**Formation energy and density of states near the Fermi level of crystals of space group P4/mmm**

Below are the formation energy and density of states near the Fermi level of 8 crystals of space group P4/mmm. The values are results of rev-vdW-DF2 calculations carried out with VASP 6.6.1.

```
crystal    formation energy (eV/atom)  DOS within 0.2 eV of the Fermi level (states/eV per atom)
LuAl2GaO6                       -2.55                                                       0.37
TiTaPb2O6                       -2.42                                                       0.30
CdSiF6                          -2.40                                                       0.08
SrFeCO2                         -0.98                                                       0.38
CaFeCO2                         -0.95                                                       0.39
BaFeCO2                         -0.90                                                       0.37
Ti2GaMo                         -0.40                                                       0.66
Hg2Pd                           -0.12                                                       0.43
```

The density of states near the Fermi level and the formation energy tend to increase together: crystals with a higher density of states near the Fermi level mostly have a higher formation energy. One exception is LuAl2GaO6. Its density of states near the Fermi level is higher than that of CdSiF6 (0.37 states/eV per atom against 0.08 states/eV per atom), but its formation energy, -2.55 eV/atom, is lower than that of CdSiF6, -2.40 eV/atom. The formation energy ranges from -2.55 eV/atom for LuAl2GaO6 to -0.12 eV/atom for Hg2Pd.